Using UPET 0.3.1 at the PET-OMat-S level, we calculated the mean nearest-neighbour distance and surface energy of 9 films with (010) faces. The results are tabulated below.

<table>
<tr><th>crystal</th><th>crystal structure</th><th>film</th><th>mean nearest-neighbour distance (Å)</th><th>surface energy (J/m²)</th></tr>
<tr><td>ZrTe(010)</td><td>Pnma</td><td>3.7 Å</td><td>2.914</td><td>0.67</td></tr>
<tr><td>Si3Ge3Sn2C2(010)</td><td>Cm</td><td>3.8 Å</td><td>2.045</td><td>0.70</td></tr>
<tr><td>Sr2CuO3(010)</td><td>Immm</td><td>7.8 Å</td><td>2.120</td><td>0.90</td></tr>
<tr><td>NiGe(010)</td><td>Pmmn</td><td>8.4 Å</td><td>2.381</td><td>1.12</td></tr>
<tr><td>Pd2Pt4Ge3(010)</td><td>Amm2</td><td>5.8 Å</td><td>2.519</td><td>1.23</td></tr>
<tr><td>Ni2SiGe(010)</td><td>Pmn2_1</td><td>5.3 Å</td><td>2.340</td><td>1.50</td></tr>
<tr><td>Al3CoNi2(010)</td><td>Cmmm</td><td>6.1 Å</td><td>2.453</td><td>1.55</td></tr>
<tr><td>NiCu2(010)</td><td>Immm</td><td>10.6 Å</td><td>2.497</td><td>1.91</td></tr>
<tr><td>Zr2CN(010)</td><td>C2/m</td><td>6.6 Å</td><td>2.140</td><td>2.69</td></tr>
</table>

In this table, the surface energy and the mean nearest-neighbour distance show no clear relationship.